Using VASP 6.6.1 at the r2SCAN+D3(BJ) level, the band gap and mean nearest-neighbour distance were computed for 11 crystals of three elements, and the table below reports them. While the other values are calculated, the mean atomic mass is simply obtained from the chemical formula.

| crystal | structure | mean atomic mass (u) | band gap (eV) | mean nearest-neighbour distance (Å) |
|---|---|---|---|---|
| NbW3Te8 | Pm | 138.77 | 0.000 | 2.750 |
| Sb8TeSe3 | P3m1 | 111.55 | 0.000 | 2.896 |
| ZrHf4Se10 | P-3m1 | 106.33 | 0.690 | 2.668 |
| Hf2SeS3 | Imm2 | 88.69 | 0.387 | 2.556 |
| Zr3TiSe8 | P-3m1 | 79.44 | 0.270 | 2.624 |
| MoSeS | P-6m2 | 68.99 | 0.653 | 2.455 |
| Ga2AsP | P3m1 | 61.34 | 1.300 | 2.377 |
| Al3SbAs2 | Imm2 | 58.76 | 1.325 | 2.481 |
| SiAs2C | Pmn2_1 | 47.48 | 0.000 | 1.973 |
| InB7P8 | Pmm2 | 27.39 | 0.000 | 1.878 |
| AlB3P4 | C2/m | 22.91 | 0.000 | 1.916 |

With mean nearest-neighbour distance values of 2.455 Å and 2.481 Å, MoSeS and Al3SbAs2 are close in this respect, but their band gap values of 0.653 eV and 1.325 eV set them clearly apart. Within this set of crystals, the band gap does not depend on the mean nearest-neighbour distance in any evident manner.